### Point defects in crystals that contain bismuth and their calculated defect formation energy, outward shift of the neighbours and maximum shift of a host atom

The table below collects the defect formation energy, outward shift of the neighbours and maximum shift of a host atom of 9 point defects in crystals that contain bismuth, all of which were calculated at the MACE-MPA-0 level with MACE.

```json
[
  {"crystal": "AgBiTeSe", "crystal structure": "R3m", "defect": "Te-on-Ag antisite, cell of 28 atoms", "defect formation energy (eV)": 0.843, "mean outward shift of neighbours (Å)": 0.099, "max. shift of a host atom (Å)": 0.155},
  {"crystal": "SiBiTe3", "crystal structure": "–", "defect": "Te-on-Bi antisite, sheet, cell of 30 atoms", "defect formation energy (eV)": 1.082, "mean outward shift of neighbours (Å)": -0.098, "max. shift of a host atom (Å)": 0.107},
  {"crystal": "ZrCoBi", "crystal structure": "half-Heusler", "defect": "Bi vacancy, cell of 23 atoms", "defect formation energy (eV)": 3.682, "mean outward shift of neighbours (Å)": 0.025, "max. shift of a host atom (Å)": 0.144},
  {"crystal": "Na6BiSb", "crystal structure": "P-6m2", "defect": "Na vacancy (next to 1 Bi, 7 Na and 3 Sb), cell of 23 atoms", "defect formation energy (eV)": 0.655, "mean outward shift of neighbours (Å)": -0.102, "max. shift of a host atom (Å)": 0.290},
  {"crystal": "Ba2TaBiO6", "crystal structure": "R-3", "defect": "O vacancy, cell of 39 atoms", "defect formation energy (eV)": 4.498, "mean outward shift of neighbours (Å)": -0.028, "max. shift of a host atom (Å)": 0.516},
  {"crystal": "AlInBiAs", "crystal structure": "Pm", "defect": "In-on-Al antisite (site 1 of 2), cell of 32 atoms", "defect formation energy (eV)": 0.053, "mean outward shift of neighbours (Å)": 0.153, "max. shift of a host atom (Å)": 0.162},
  {"crystal": "PtBi", "crystal structure": "NiAs type", "defect": "Pt vacancy, cell of 47 atoms", "defect formation energy (eV)": 0.074, "mean outward shift of neighbours (Å)": -0.046, "max. shift of a host atom (Å)": 0.068},
  {"crystal": "CuBiTeO", "crystal structure": "P4/nmm", "defect": "Bi-on-Te antisite, cell of 32 atoms", "defect formation energy (eV)": 1.221, "mean outward shift of neighbours (Å)": 0.035, "max. shift of a host atom (Å)": 0.043},
  {"crystal": "Bi2TeO2", "crystal structure": "I4/mmm", "defect": "Te-on-Bi antisite, cell of 25 atoms", "defect formation energy (eV)": 1.874, "mean outward shift of neighbours (Å)": -0.124, "max. shift of a host atom (Å)": 0.141}
]
```

Within this table, the defect formation energy and the outward shift of the neighbours show no clear relation to each other. All defects considered here are neutral, with energies given for atoms exchanged with the pure elements.